**Crystals of two elements and their volume per atom and density**

Below, the table shows the volume per atom and density of 10 crystals of two elements, as we calculate them with PBEsol+D3(BJ) in Quantum ESPRESSO.

| crystal | structure | volume per atom (Å³) | density (g/cm³) |
|---|---|---|---|
| NiPt | P4/mmm | 12.58 | 16.7 |
| WMo | Cmmm | 15.22 | 15.3 |
| TiAu | CsCl type | 16.16 | 12.6 |
| PtTe | R-3m | 21.42 | 12.5 |
| MoGe2 | I4/mmm | 14.42 | 9.3 |
| MnNi3 | Cu3Au type | 10.45 | 9.2 |
| TlBr | CsCl type | 28.45 | 8.3 |
| SnO | P4/nmm | 16.30 | 6.9 |
| TiAl3 | I4/mmm | 15.04 | 3.6 |
| LiF | rock salt | 7.76 | 2.8 |

We find no clear connection between the density and the volume per atom of these crystals. To get the density, I divide the mean atomic mass in u by the volume per atom in Å³ and multiply the result by 1.6605, which gives g/cm³.